# Calculated maximum atomic spin moment and density of states near the Fermi level of elemental crystals

Using VASP with r2SCAN, I calculated the maximum atomic spin moment and density of states near the Fermi level of 7 elemental crystals, and these are the values.

| crystal | structure | max. spin moment of an atom (μB) | DOS within 0.2 eV of the Fermi level (states/eV per atom) |
|---|---|---|---|
| Fe | bcc | 2.69 | 0.75 |
| Co | bcc | 1.97 | 0.95 |
| Co | Fd-3m | 1.96 | 0.80 |
| Tm | hcp | 1.37 | 2.84 |
| Ir | bcc | 0.78 | 1.09 |
| Rh | bcc | 0.78 | 1.50 |
| Ti | Pm-3n | 0.76 | 1.44 |

Crystals with a larger maximum atomic spin moment mostly have a lower density of states near the Fermi level. One exception is Tm: its maximum atomic spin moment is larger than that of Ti (1.37 μB against 0.76 μB), yet its density of states near the Fermi level is higher (2.84 states/eV per atom against 1.44 states/eV per atom).